## Worked example on crystals that contain lead: density of states near the Fermi level, density and volume per atom

For this exercise, the density of states near the Fermi level, density and volume per atom of 12 crystals that contain lead were calculated with PBE, using the unnamed plane-wave code, and collected in the table below.

```
crystal	DOS within 0.2 eV of the Fermi level (states/eV per atom)	density (g/cm³)	volume per atom (Å³)
PbBi (R-3m)	0.555	10.75	32.1
PtPb2 (I4/mcm)	0.539	13.75	24.5
AlPd3Pb2 (R-3m)	0.539	10.88	19.4
ZnPb3 (Fm-3m)	0.487	9.93	28.7
ZnPd4Pb (P-6m2)	0.396	11.52	16.8
LiPb (CsCl type)	0.359	7.83	22.7
Si2Ge2PbC (P3m1)	0.304	6.08	19.2
GePb4C3 (P3m1)	0.292	8.71	22.3
Na2Au2GePb (Cm)	0.281	8.40	23.7
Si2SnPb5 (P3m1)	0.272	6.91	36.4
SiGe2Pb (Cm)	0.096	5.85	27.0
Si4Ge5Pb (I-4m2)	0.065	4.75	23.9
```

When the crystals were compared by density and by density of states near the Fermi level, a higher density was mostly matched by a higher density of states near the Fermi level. This did not hold for ZnPd4Pb and PbBi. Although the density was higher for ZnPd4Pb (11.52 g/cm³) than for PbBi (10.75 g/cm³), the density of states near the Fermi level of ZnPd4Pb (0.396 states/eV per atom) was lower than that of PbBi (0.555 states/eV per atom). The density was highest for PtPb2 and lowest for Si4Ge5Pb, with values of 13.75 g/cm³ and 4.75 g/cm³. The 4 crystals that contain silicon had a mean density of 5.90 g/cm³, against 10.22 g/cm³ for the rest.